**Computed electron affinity, energy above the bulk and minimum direct gap of selected sheets that contain selenium**

For this report I calculated the electron affinity, energy above the bulk and minimum direct gap of 9 sheets that contain selenium, using HSE06+D3 in VASP 6.6.1, and the results are gathered in the table below.

| crystal | form | electron affinity (eV) | energy above the bulk (J/m²) | minimum direct gap (eV) |
|---|---|---|---|---|
| Hf2TiSe4S2 | 2 layers | 5.13 | 0.3 | 0.97 |
| ZrSn3Se8 | 2 layers | 5.65 | 0.2 | 1.34 |
| BiSe2 | 2 layers | 3.70 | 0.4 | 1.95 |
| HfSe2 | 4 layers | 4.94 | 0.2 | 2.24 |
| SbSe2 | single layer | 3.79 | 0.3 | 2.31 |
| Al2Se5 | 4 layers | 3.67 | 0.2 | 2.41 |
| Ga2Se5 | 2 layers | 3.68 | 0.2 | 2.46 |
| AsSe2 | single layer | 3.19 | 0.2 | 2.83 |
| MgPSe3 | single layer | 3.49 | 0.2 | 3.09 |

In most cases a larger electron affinity goes with a smaller minimum direct gap. One exception concerns ZrSn3Se8 and Hf2TiSe4S2. The electron affinity is larger for ZrSn3Se8 (5.65 eV) than for Hf2TiSe4S2 (5.13 eV), while the minimum direct gap of ZrSn3Se8, at 1.34 eV, is larger than that of Hf2TiSe4S2, at 0.97 eV.